**Calculated values of distance to the site's neighbours and change in volume per atom for point defects in crystals that contain sulfur**

The table lists 9 point defects in crystals that contain sulfur together with their distance to the site's neighbours and change in volume per atom, calculated with r2SCAN+rVV10 in VASP 6.6.1.

<table>
<tr><th>crystal</th><th>crystal structure</th><th>defect</th><th>mean distance to neighbours (Å)</th><th>change in volume (%)</th></tr>
<tr><td>Sb2Te2S</td><td>R3m</td><td>25% Bi, +1.2% biaxial strain in the (0001) plane</td><td>3.1712</td><td>-0.265</td></tr>
<tr><td>Sn3SeS5</td><td>P3m1</td><td>20% Sb</td><td>3.0355</td><td>4.959</td></tr>
<tr><td>PtS2</td><td>CdI2 type</td><td>Bi-doped, cell of 27 atoms</td><td>2.6756</td><td>5.357</td></tr>
<tr><td>Ge8Se7S</td><td>Pm</td><td>12.5% Ga</td><td>2.5592</td><td>-1.558</td></tr>
<tr><td>Ge4Se3S</td><td>Pm</td><td>6.25% Ga</td><td>2.4680</td><td>-0.854</td></tr>
<tr><td>Mo2Te3S</td><td>Cm</td><td>8.33% P</td><td>2.4085</td><td>-2.787</td></tr>
<tr><td>CrMoSe2S2</td><td>P3m1</td><td>12.5% P</td><td>2.3971</td><td>-2.318</td></tr>
<tr><td>W4TeSe3S4</td><td>Pm</td><td>25% Cr</td><td>2.3930</td><td>-2.196</td></tr>
<tr><td>HfSeS</td><td>Cm</td><td>11.1% N</td><td>2.0400</td><td>-2.059</td></tr>
</table>

The distance to the site's neighbours and the change in volume per atom tend to rise together across the table. A counterexample is provided by Mo2Te3S with 8.33% P and HfSeS with 11.1% N. The distance to the site's neighbours is 2.4085 Å for Mo2Te3S with 8.33% P and 2.0400 Å for HfSeS with 11.1% N, so that of Mo2Te3S with 8.33% P is larger. The change in volume per atom is -2.787 % for Mo2Te3S with 8.33% P and -2.059 % for HfSeS with 11.1% N, so that of Mo2Te3S with 8.33% P is smaller. With respect to the change in volume per atom, the extremes are Bi-doped PtS2 at 5.357 % and Mo2Te3S with 8.33% P at -2.787 %.